# Computed net spin moment per atom outside the frozen 4f shells, formation energy and volume per atom for crystals that contain gallium

Calculations with PBE in VASP supply the net spin moment per atom outside the frozen 4f shells, formation energy and volume per atom of 7 crystals that contain gallium, which the following table sets side by side.

| crystal | structure | net moment per atom, without frozen 4f (μB) | formation energy (eV/atom) | volume per atom (Å³) |
|---|---|---|---|---|
| DyMn6GaGe5 | P-6m2 | 0.9 | -0.293 | 14.56 |
| Dy2Ga7Co3Ge2 | Cmcm | 0.0 | -0.450 | 15.90 |
| HoGa3Fe2 | Cmcm | 0.0 | -0.333 | 16.25 |
| Tb6Ga15In2Co5 | C2/m | 0.0 | -0.448 | 18.02 |
| Nd4Ga12Fe | Im-3m | 0.1 | -0.534 | 19.85 |
| Tb3GaFeS7 | P6_3 | 0.0 | -1.764 | 20.64 |
| Nd3GaNiS7 | P6_3 | 0.0 | -1.769 | 21.91 |

The largest volume per atom belongs to Nd3GaNiS7 (21.91 Å³) and the smallest to DyMn6GaGe5 (14.56 Å³). Sort the crystals by formation energy, and their volumes per atom mostly run the other way. Compare HoGa3Fe2 with Dy2Ga7Co3Ge2. The formation energy is higher for HoGa3Fe2, -0.333 eV/atom against -0.450 eV/atom, and still the volume per atom of HoGa3Fe2 is larger: 16.25 Å³ against 15.90 Å³.